For 12 crystals of three elements, the elastic constant C44, Poisson's ratio, elastic constant C13 and mean nearest-neighbour distance given here were computed at the MACE-MPA-0 level using MACE.

\begin{tabular}{lrrrrr}
\hline
crystal & structure & C44 (GPa) & Poisson's ratio & C13 (GPa) & mean nearest-neighbour distance (Å) \\
\hline
ZnSiN2 & P3m1 & 63 & 0.276 & 76 & 1.80 \\
PbTiO3 & P4mm & 33 & 0.263 & 44 & 1.99 \\
ScInN2 & P-4m2 & 48 & 0.343 & 96 & 2.13 \\
TiNbN2 & P4/mmm & 64 & 0.325 & 126 & 2.17 \\
Hf2MoN3 & I4/mmm & 72 & 0.340 & 193 & 2.20 \\
GeSn2C & P3m1 & 23 & 0.337 & 51 & 2.34 \\
AlCoCu2 & R3m & 51 & 0.326 & 85 & 2.51 \\
Zn2Ni5Cu & I4/mmm & 108 & 0.317 & 138 & 2.53 \\
Ti2CoMo & P4/mmm & 34 & 0.383 & 119 & 2.65 \\
ZrTiGe & P-62m & 104 & 0.264 & 100 & 2.69 \\
HfSnTe4 & I-4 & 7 & 0.227 & 8 & 2.76 \\
AuRhBi4 & I422 & 6 & 0.432 & 62 & 3.04 \\
\hline
\end{tabular}

The mean nearest-neighbour distance and the elastic constant C44 appear to be unrelated for the crystals considered here. The largest mean nearest-neighbour distance in the table belongs to AuRhBi4 (3.04 Å), and the smallest to ZnSiN2 (1.80 Å).